### Calculated Poisson's ratio, elastic constant C33, maximum zone-centre phonon frequency without LO shift and elastic constant C13 of crystals of space group P4/mmm

All entries in the table come from SevenNet-l3i5 calculations in SevenNet 0.13.0 and give the Poisson's ratio, elastic constant C33, maximum zone-centre phonon frequency without LO shift and elastic constant C13 of 14 crystals of space group P4/mmm.

| crystal | Poisson's ratio | C33 (GPa) | max. phonon at Γ, no LO shift (cm⁻¹) | C13 (GPa) |
|---|---|---|---|---|
| HfNbCN | 0.2949 | 506.07 | 550 | 157 |
| HfCrN2 | 0.3605 | 446.51 | 474 | 170 |
| Co2NiPt | 0.3142 | 353.08 | 262 | 176 |
| TaCo2Cu | 0.3574 | 293.69 | 257 | 204 |
| CoNi6Pd | 0.3487 | 287.67 | 284 | 189 |
| Ta2MnFe | 0.4297 | 287.37 | 249 | 195 |
| Ti2MnRu | 0.4159 | 248.67 | 284 | 147 |
| Ti2AlRu | 0.4223 | 168.01 | 348 | 142 |
| Hf2CuPt | 0.4028 | 167.45 | 154 | 140 |
| Sc2V2CuIr | 0.3799 | 139.07 | 271 | 105 |
| TlBiSeO | 0.3710 | 131.08 | 206 | 40 |
| Al5Ni | 0.3773 | 121.22 | 328 | 81 |
| In2Pd | 0.4318 | 111.03 | 163 | 52 |
| CuAgCl2 | 0.4358 | 59.00 | 204 | 48 |

The elastic constant C33 is highest for HfNbCN, at 506.07 GPa, and lowest for CuAgCl2, at 59.00 GPa. Crystals with a higher elastic constant C13 tend to have a higher elastic constant C33 as well. The trend does not hold for Ta2MnFe and HfNbCN, among others: Ta2MnFe has the higher elastic constant C13 of the two (195 GPa against 157 GPa) but a lower elastic constant C33 (287.37 GPa against 506.07 GPa). Averaged over the 3 crystals that contain hafnium, the elastic constant C33 is 373.34 GPa, against 199.99 GPa for the rest.